The following table gives calculated values of the change in volume per atom and distance to the site's neighbours for 11 point defects in crystals that contain tellurium. All calculations were carried out with PBEsol in Quantum ESPRESSO.

```
crystal      crystal structure                                            defect  change in volume (%)  mean distance to neighbours (Å)
AuSbTe2                    R3m                        Pb-doped, cell of 28 atoms                 2.566                            3.082
Ca2TeSe                    R3m                                            25% Br                 1.225                            3.045
ZnCd2Hg2Te5                R3m                        Sb-doped, cell of 30 atoms                 1.909                            2.986
Cd4Te3Se                   R3m                                            25% In                 4.545                            2.847
InTe                    I4/mcm                                          6.25% Zn                −2.541                            2.705
GeSnTeSe                  Pmm2  25% Cu, −0.75% biaxial strain in the (001) plane                −0.856                            2.619
Cd3Te2Se                  P3m1                        As-doped, cell of 36 atoms                −0.350                            2.594
Hg2TeSe                    R3m                        Zn-doped, cell of 28 atoms                −1.696                            2.578
Cd3HgTe3S                 P3m1                                           16.7% P                −4.330                            2.560
Mg2Cd4TeSe5               P3m1                        Be-doped, cell of 48 atoms                −1.640                            2.377
MgZn2Te3                  P3m1                                           8.33% P                −3.184                            2.373
```

In most cases, a crystal with a larger distance to the site's neighbours than another also had a larger change in volume per atom. One exception was Ca2TeSe with 25% Br: its distance to the site's neighbours was larger than that of Cd4Te3Se with 25% In (3.045 Å against 2.847 Å), yet its change in volume per atom, 1.225 %, was smaller than the 4.545 % of Cd4Te3Se with 25% In. The values of the change in volume per atom spanned the range between Cd3HgTe3S with 16.7% P, with −4.330 %, and Cd4Te3Se with 25% In, with 4.545 %.